The table lists the bulk modulus, Poisson's ratio, static permittivity and electronic permittivity of 6 crystals of two elements, calculated with PBEsol in the unnamed code.

```json
[
  {"crystal": "GaP", "structure": "zinc blende", "bulk modulus (GPa)": 84.90, "Poisson's ratio": 0.241, "static relative permittivity": 13, "electronic relative permittivity": 10.63},
  {"crystal": "Nb2O5", "structure": "Pbam", "bulk modulus (GPa)": 21.00, "Poisson's ratio": 0.145, "static relative permittivity": 19, "electronic relative permittivity": 4.43},
  {"crystal": "BaS", "structure": "rock salt", "bulk modulus (GPa)": 46.55, "Poisson's ratio": 0.265, "static relative permittivity": 15, "electronic relative permittivity": 4.99},
  {"crystal": "BaO", "structure": "NiAs type", "bulk modulus (GPa)": 76.17, "Poisson's ratio": 0.326, "static relative permittivity": 27, "electronic relative permittivity": 4.66},
  {"crystal": "HfO2", "structure": "Pca2_1", "bulk modulus (GPa)": 221.81, "Poisson's ratio": 0.281, "static relative permittivity": 22, "electronic relative permittivity": 5.13},
  {"crystal": "ZrO2", "structure": "P4_2/nmc", "bulk modulus (GPa)": 189.33, "Poisson's ratio": 0.326, "static relative permittivity": 52, "electronic relative permittivity": 5.59}
]
```

Where the Poisson's ratio is higher, the static permittivity is usually higher too. The tendency does not hold for GaP and Nb2O5. With 0.241 against 0.145, GaP leads in Poisson's ratio, while its static permittivity of 13 is lower than the 19 of Nb2O5.